Zirconium vacancies in crystals that contain oxygen: computed maximum shift of a host atom, defect formation energy and outward shift of the neighbours

This entry collects maximum shift of a host atom, defect formation energy and outward shift of the neighbours of 12 zirconium vacancies in crystals that contain oxygen, each obtained with SevenNet-0 in SevenNet.

| crystal | crystal structure | defect | max. shift of a host atom (Å) | defect formation energy (eV) | mean outward shift of neighbours (Å) |
|---|---|---|---|---|---|
| Zr3GeO8 | I-42m | Zr vacancy (8-fold site), cell of 23 atoms | 0.308 | 16.321 | 0.158 |
| Zr2SiGeO8 | I-4 | Zr vacancy (site 2 of 2), cell of 23 atoms | 0.281 | 15.991 | 0.137 |
| Zr3TiO8 | I-42m | Zr vacancy (8-fold site), cell of 23 atoms | 0.501 | 15.598 | 0.230 |
| BaZrO3 | cubic perovskite | Zr vacancy, cell of 39 atoms | 0.170 | 15.581 | 0.070 |
| Zr2HfTiO8 | P-42m | Zr vacancy, cell of 23 atoms | 0.314 | 15.555 | 0.211 |
| Zr3HfO8 | Pmm2 | Zr vacancy (site 1 of 2), cell of 23 atoms | 0.444 | 15.214 | 0.344 |
| Ba2ZrSnO6 | Fm-3m | Zr vacancy, cell of 39 atoms | 0.171 | 15.006 | 0.082 |
| Zr3SiO8 | Cmmm | Zr vacancy (site 1 of 2), cell of 23 atoms | 0.268 | 13.717 | 0.165 |
| ZrTi3O8 | Cm | Zr vacancy, cell of 47 atoms | 1.226 | 12.582 | 0.205 |
| Zr3NbO8 | Pmm2 | Zr vacancy (site 1 of 2), cell of 23 atoms | 1.348 | 8.486 | 0.184 |
| ZrO2 | Pnma | Zr vacancy, cell of 23 atoms | 0.773 | 7.120 | 0.227 |
| ZrTiNO | R3m | Zr vacancy, cell of 27 atoms | 0.156 | 0.480 | 0.042 |

As a rule, though not strictly, maximum shifts of a host atom and outward shifts of the neighbours rise together in this table. The Zr vacancy in Zr3NbO8 and the Zr vacancy in Zr3HfO8 go against this tendency: the Zr vacancy in Zr3NbO8 has the larger maximum shift of a host atom (1.348 Å against 0.444 Å), yet its outward shift of the neighbours is smaller (0.184 Å against 0.344 Å). The Zr vacancy in Zr3NbO8 has the largest maximum shift of a host atom in the table (1.348 Å), and the Zr vacancy in ZrTiNO has the smallest maximum shift of a host atom (0.156 Å). Only neutral defects are considered. The pure elements serve as the source and sink for added or removed atoms.